Computed maximum atomic spin moment, distance to the site's neighbours and change in volume per atom for a set of iron-doped crystals

The table below lists the maximum atomic spin moment, distance to the site's neighbours and change in volume per atom of 12 iron-doped crystals, all calculated with PBE in VASP.

| crystal | crystal structure | defect | max. spin moment of an atom (μB) | mean distance to neighbours (Å) | change in volume (%) |
|---|---|---|---|---|---|
| CuTe2 | Pa-3 | Fe-doped, cell of 24 atoms | 0.631 | 2.584 | -1.97 |
| ZnAl6 | R-3m | Fe-doped, cell of 28 atoms | 1.779 | 2.776 | -2.25 |
| TaRu3 | Cu3Au type | Fe-doped, cell of 32 atoms | 2.011 | 2.736 | -0.44 |
| Ir | fcc | Fe-doped, cell of 27 atoms | 2.388 | 2.711 | -0.66 |
| Ag | fcc | Fe-doped, cell of 27 atoms | 2.918 | 2.889 | -0.95 |
| Cr2CuSe4 | spinel | Fe-doped, cell of 28 atoms | 2.977 | 2.391 | 0.94 |
| Ba2SrTi3O9 | Amm2 | Fe-doped, cell of 30 atoms | 3.061 | 2.018 | -0.27 |
| LiCuPd2 | Heusler | Fe-doped, cell of 32 atoms | 3.190 | 2.621 | -0.47 |
| AuPd | R-3m | Fe-doped, cell of 32 atoms | 3.323 | 2.827 | -0.40 |
| MgZnO2 | P-4m2 | Fe-doped, cell of 32 atoms | 3.520 | 1.999 | 0.19 |
| MgZn3O4 | Amm2 | Fe-doped, cell of 32 atoms | 3.567 | 2.010 | 0.16 |
| GaAlN2 | Pmc2_1 | Fe-doped, cell of 32 atoms | 3.752 | 1.981 | 0.09 |

At the top stands Fe-doped Ag, whose distance to the site's neighbours of 2.889 Å is the largest in the table. At the other end lies Fe-doped GaAlN2, at 1.981 Å. Crystals with a larger change in volume per atom tend to have a smaller distance to the site's neighbours. The rule does not hold for every pair. Fe-doped AuPd has a larger change in volume per atom than Fe-doped CuTe2 (-0.40 % against -1.97 %), yet a larger distance to the site's neighbours (2.827 Å against 2.584 Å). The 3 crystals that contain oxygen have a mean distance to the site's neighbours of 2.009 Å, against 2.613 Å for the rest.